The table below gives the mean nearest-neighbour distances of 10 crystals of space group Imm2, calculated with r2SCAN in VASP. The column for mean atomic mass needs no calculation, since the formula determines it. The calculations do not settle whether these crystals can all be made, and some are purely hypothetical.

| crystal | mean nearest-neighbour distance (Å) | mean atomic mass (u) |
|---|---|---|
| Cd2HgTe2Se | 2.7620 | 126.6 |
| In3SbAsP | 2.6515 | 95.4 |
| Co3NiRuSi10 | 2.3052 | 41.2 |
| CdHg4S5 | 2.5610 | 107.5 |
| YSc3AlN5 | 2.1947 | 32.1 |
| Ga2InSb3 | 2.6824 | 103.3 |
| HfTiNbN3 | 2.1664 | 60.2 |
| SiGe | 2.3882 | 50.4 |
| Si3C2 | 1.9386 | 21.7 |
| Al3Sb2P | 2.4789 | 59.2 |

- In most cases, a crystal whose mean nearest-neighbour distance is larger also has a higher mean atomic mass.
- One exception is Co3NiRuSi10. Its mean nearest-neighbour distance of 2.3052 Å is larger than the 2.1664 Å of HfTiNbN3, but its mean atomic mass, 41.2 u, is lower than that of HfTiNbN3, 60.2 u.
- Among these crystals, Cd2HgTe2Se has the largest mean nearest-neighbour distance (2.7620 Å) and Si3C2 the smallest (1.9386 Å).